Table of band gap and effective electron mass for crystals that contain germanium

Calculations with LAK in VASP gave the band gap and effective electron mass listed here for 13 crystals that contain germanium. Before these calculations, all structures had been relaxed with rev-vdW-DF2. The column of mean atomic mass is derived from the formula alone and involves no calculation.

```
crystal             mean atomic mass (u)  band gap (eV)  electron mass (mₑ)
GeBi2Sb2Te7 (P3m1)                   136          0.318                0.08
GeBi2Te2Se2 (R3m)                    129          0.771                0.17
Ge3SnSe4 (Pm)                         82          0.884                0.24
Ge4TeSe2S (Pm)                        76          0.765                0.25
Ge3Sn5O8 (P4mm)                       59          0.741                0.29
GeSnO2 (P4/nmm)                       56          0.651                0.29
GePbO2 (P4mm)                         78          1.424                0.31
GeC (P-6m2)                           42          1.783                0.42
GeSiC2 (P-6m2)                        31          1.794                0.46
MgGeO2 (P4mm)                         32          1.862                0.54
ZnGeO2 (P4mm)                         43          1.900                0.61
Sc4GeTe7 (P-3m1)                      95          0.618                0.66
BeGeF4 (Pnma)                         26          5.659                0.98
```

Across the table, the effective electron mass tends to be smaller in crystals whose mean atomic mass is higher. Sc4GeTe7 departs from this pattern relative to GeSnO2. Its mean atomic mass is higher, 95 u against 56 u, while its effective electron mass is larger, 0.66 mₑ against 0.29 mₑ. Splitting the table gives a mean effective electron mass of 0.22 mₑ for the 3 crystals that contain selenium and 0.46 mₑ for all others. Of all entries, BeGeF4 has the largest effective electron mass (0.98 mₑ) and GeBi2Sb2Te7 the smallest (0.08 mₑ).